None of the values in this table are measured. The density and mean nearest-neighbour distance of these 11 crystals that contain nickel come from AM05 calculations carried out in Quantum ESPRESSO. One column is not a result of the calculations at all: the mean atomic mass is given by the formula.

| crystal | density (g/cm³) | mean nearest-neighbour distance (Å) | mean atomic mass (u) |
|---|---|---|---|
| NiAg3 (Cu3Au type) | 10.549 | 2.7710 | 95.6 |
| NiPt (R-3m) | 16.311 | 2.5985 | 126.9 |
| Ni3Pt (Cu3Au type) | 13.353 | 2.5365 | 92.8 |
| Al3Ni (R-3m) | 4.106 | 2.5357 | 34.9 |
| NiTc (P4/mmm) | 10.784 | 2.5344 | 77.8 |
| Al2NiAg (P-6m2) | 6.473 | 2.5250 | 55.1 |
| AlNi (CsCl type) | 6.092 | 2.4754 | 42.8 |
| FeNi3 (Cu3Au type) | 9.163 | 2.4585 | 58.0 |
| NiRuSi2 (P4/mmm) | 7.725 | 2.4500 | 54.0 |
| Al2Ni7Pb2 (P-6m2) | 9.800 | 2.4101 | 79.9 |
| Ni3N (P6_322) | 8.363 | 1.8544 | 47.5 |

You will see that density and mean atomic mass tend to rise together: where the density is higher, the mean atomic mass is mostly higher as well. A counterexample is Ni3N, which has a higher density than Al2NiAg (8.363 g/cm³ against 6.473 g/cm³) and still a mean atomic mass that is lower (47.5 u against 55.1 u).

Although the atoms of Al2NiAg are heavier than those of Ni3N, Al2NiAg is the less dense of the two. This comes from the volume per atom: 14.14 Å³ for Al2NiAg against 9.44 Å³ for Ni3N. Since density is mass per volume, the larger volume outweighs the larger mass. The highest density in the table belongs to NiPt, at 16.311 g/cm³, and the lowest to Al3Ni, at 4.106 g/cm³. Among the crystals that contain aluminium, of which there are 4, the density averages 6.618 g/cm³. The rest of the table averages 10.893 g/cm³.